The bulk modulus and volume per atom of 11 crystals that contain tin were calculated with PBEsol by means of VASP. The values are reported in the table below.

```
crystal,structure,bulk modulus (GPa),volume per atom (Å³)
CaSnPb2,P4/mmm,45.7,27.8
MgSnAs2,I-42d,51.3,27.6
Sr3SnO,Pm-3m,48.8,26.5
CeSn3,Cu3Au type,71.8,24.9
Sn3P4,P-43m,43.3,24.2
Ge2SnS3,P3m1,51.0,20.7
Zr3TiPd4Sn4,P-43m,131.8,20.5
Sn5C3,P-43m,89.7,20.0
Si3Sn2C,P321,91.7,19.9
ZrHfGeSnO8,Pm,213.7,11.7
GeSn3O8,R-3,220.4,10.5
```

As a rule, though not without exceptions, the crystals with the larger volumes per atom are those with the lower bulk moduli. The tendency does not hold for MgSnAs2 and Sn3P4. Here MgSnAs2 has the larger volume per atom (27.6 Å³, against 24.2 Å³ for Sn3P4), but its bulk modulus, 51.3 GPa, is higher than the 43.3 GPa found for Sn3P4. The comparison of Ge2SnS3 with Zr3TiPd4Sn4 is instructive. With a volume per atom of 20.7 Å³ and 20.5 Å³, respectively, the two are almost alike in this respect, but their bulk moduli of 51.0 GPa and 131.8 GPa are clearly distinct.